# Computed values for crystals that contain lead: density and formation energy

For 9 crystals that contain lead I ran PBEsol calculations in VASP 6.6.1. The table shows the resulting density and formation energy. The mean atomic mass in the table is taken from the formula and is not a calculation result.

| crystal | structure | density (g/cm³) | formation energy (eV/atom) | mean atomic mass (u) |
|---|---|---|---|---|
| Zn5PbTe3Se3 | P3m1 | 5.881 | -0.4285 | 96.15 |
| Sc2ZrPbO6 | I-42m | 6.498 | -2.8906 | 48.43 |
| Zr2GePbO6 | P4/mmm | 6.643 | -2.3238 | 55.83 |
| Ge2PbSe3 | Immm | 6.837 | -0.3033 | 98.23 |
| PbTiO3 | I4/m | 6.955 | -2.4016 | 60.61 |
| LaScPbO4 | I4mm | 7.420 | -2.8381 | 65.01 |
| ZrNbPb2O6 | P4mm | 8.319 | -2.3037 | 69.45 |
| HfAl2PbO6 | P4/mmm | 8.833 | -2.6168 | 53.56 |
| InPbO2 | P4/mmm | 9.130 | -0.9108 | 88.50 |

The mean atomic mass and the formation energy follow each other fairly well: a higher mean atomic mass mostly means a higher formation energy, with some exceptions. One case that doesn't fit is LaScPbO4 compared with Zr2GePbO6. The mean atomic mass of LaScPbO4 is 65.01 u and that of Zr2GePbO6 is 55.83 u, but the formation energy of LaScPbO4 (-2.8381 eV/atom) is lower than the -2.3238 eV/atom of Zr2GePbO6. The 3 crystals that contain zirconium have a mean formation energy of -2.5060 eV/atom, the others one of -1.5832 eV/atom.